**Notes on crystals of space group Imma: minimum optical phonon frequency and Young's modulus**

The table below covers 8 crystals of space group Imma. Its columns give the minimum optical phonon frequency and Young's modulus. None of these values was measured. They come from SevenNet-l3i5 calculations in SevenNet. No calculation is behind the mean atomic mass. You can read it off the formula.

<table>
<tr><th>crystal</th><th>min. optical phonon at Γ (cm⁻¹)</th><th>Young's modulus (GPa)</th><th>mean atomic mass (u)</th></tr>
<tr><td>Al2CuS2O2</td><td>23</td><td>111</td><td>30.52</td></tr>
<tr><td>LiVGaS4</td><td>-129</td><td>48</td><td>36.55</td></tr>
<tr><td>MgZnSnO4</td><td>111</td><td>138</td><td>38.91</td></tr>
<tr><td>MgZnNi</td><td>53</td><td>112</td><td>49.46</td></tr>
<tr><td>GaBiO3</td><td>-98</td><td>152</td><td>65.34</td></tr>
<tr><td>MgZnPd</td><td>43</td><td>90</td><td>65.37</td></tr>
<tr><td>MgZnPt</td><td>37</td><td>98</td><td>94.92</td></tr>
<tr><td>MnCoIr</td><td>-83</td><td>207</td><td>102.03</td></tr>
</table>

The highest minimum optical phonon frequency belongs to MgZnSnO4 (111 cm⁻¹). The lowest minimum optical phonon frequency belongs to LiVGaS4 (-129 cm⁻¹). There is no clear link between the Young's modulus and the minimum optical phonon frequency here. Among the crystals that contain zinc, 4 in all, the mean minimum optical phonon frequency is 61 cm⁻¹. Among the others it is -72 cm⁻¹. A quick word on the phonon table. Negative entries are not real negative frequencies. They mark imaginary ones, and those show that this form of the structure is not stable.